Comparison of maximum gap near the Fermi level and distance to the site's neighbours across point defects in crystals that contain antimony

Below are the maximum gap near the Fermi level and distance to the site's neighbours of 19 point defects in crystals that contain antimony. Every value was computed with PBEsol using VASP.

```json
[
  {"crystal": "BiSb3Te6", "crystal structure": "–", "defect": "I-doped, sheet, cell of 20 atoms", "max. gap near the Fermi level (eV)": 0.498, "mean distance to neighbours (Å)": 3.23},
  {"crystal": "Sb2Se3", "crystal structure": "–", "defect": "Hg-doped, sheet, cell of 35 atoms", "max. gap near the Fermi level (eV)": 0.516, "mean distance to neighbours (Å)": 3.19},
  {"crystal": "BiSb3Te5Se", "crystal structure": "–", "defect": "Mg-doped, sheet, cell of 20 atoms", "max. gap near the Fermi level (eV)": 0.729, "mean distance to neighbours (Å)": 2.97},
  {"crystal": "InSbTeSe2", "crystal structure": "–", "defect": "14.3% Sn, sheet", "max. gap near the Fermi level (eV)": 0.418, "mean distance to neighbours (Å)": 2.95},
  {"crystal": "ScSb3Te2Se4", "crystal structure": "–", "defect": "Ge-doped, sheet, cell of 20 atoms", "max. gap near the Fermi level (eV)": 0.763, "mean distance to neighbours (Å)": 2.93},
  {"crystal": "Cs2AgSbCl6", "crystal structure": "Fm-3m", "defect": "Br-doped, cell of 30 atoms", "max. gap near the Fermi level (eV)": 1.080, "mean distance to neighbours (Å)": 2.75},
  {"crystal": "Al6SbAs4P", "crystal structure": "C222", "defect": "6.25% Te", "max. gap near the Fermi level (eV)": 1.035, "mean distance to neighbours (Å)": 2.69},
  {"crystal": "BiSbTe2S", "crystal structure": "–", "defect": "25% P, sheet", "max. gap near the Fermi level (eV)": 0.821, "mean distance to neighbours (Å)": 2.67},
  {"crystal": "ScPtSb", "crystal structure": "half-Heusler", "defect": "Ni-doped, cell of 24 atoms", "max. gap near the Fermi level (eV)": 0.489, "mean distance to neighbours (Å)": 2.66},
  {"crystal": "AlGa2SbAs2", "crystal structure": "Imm2", "defect": "Mg-doped, cell of 30 atoms", "max. gap near the Fermi level (eV)": 0.414, "mean distance to neighbours (Å)": 2.59},
  {"crystal": "AlGa3Sb2As2", "crystal structure": "P-4m2", "defect": "Zn-doped, cell of 32 atoms", "max. gap near the Fermi level (eV)": 0.205, "mean distance to neighbours (Å)": 2.58},
  {"crystal": "Al4SbAs3", "crystal structure": "Pmm2", "defect": "Se-doped, cell of 32 atoms", "max. gap near the Fermi level (eV)": 0.875, "mean distance to neighbours (Å)": 2.56},
  {"crystal": "Al7Sb3As2P2", "crystal structure": "R3m", "defect": "16.7% Si", "max. gap near the Fermi level (eV)": 0.596, "mean distance to neighbours (Å)": 2.46},
  {"crystal": "GaAlSb2", "crystal structure": "Cm", "defect": "6.25% Si", "max. gap near the Fermi level (eV)": 0.593, "mean distance to neighbours (Å)": 2.43},
  {"crystal": "AlSb", "crystal structure": "zinc blende", "defect": "P-doped, cell of 32 atoms", "max. gap near the Fermi level (eV)": 1.051, "mean distance to neighbours (Å)": 2.43},
  {"crystal": "AlGa4Sb5", "crystal structure": "Cm", "defect": "Si-doped, cell of 30 atoms", "max. gap near the Fermi level (eV)": 0.401, "mean distance to neighbours (Å)": 2.42},
  {"crystal": "B3SbAs2", "crystal structure": "P3m1", "defect": "Se-doped, cell of 24 atoms", "max. gap near the Fermi level (eV)": 0.278, "mean distance to neighbours (Å)": 2.17},
  {"crystal": "B2SbAs", "crystal structure": "R3m", "defect": "P-doped, cell of 64 atoms", "max. gap near the Fermi level (eV)": 0.567, "mean distance to neighbours (Å)": 2.03},
  {"crystal": "Ta3SbO10", "crystal structure": "Pmm2", "defect": "10% F", "max. gap near the Fermi level (eV)": 0.626, "mean distance to neighbours (Å)": 1.96}
]
```

Across these crystals, the maximum gap near the Fermi level and the distance to the site's neighbours do not appear to be related in any obvious way. Br-doped Cs2AgSbCl6 has the largest maximum gap near the Fermi level in the table, at 1.080 eV, while Zn-doped AlGa3Sb2As2 has the smallest maximum gap near the Fermi level, at 0.205 eV. Of the crystals in the table, 4 contain gallium. Their mean maximum gap near the Fermi level is 0.403 eV, while that of the others is 0.689 eV.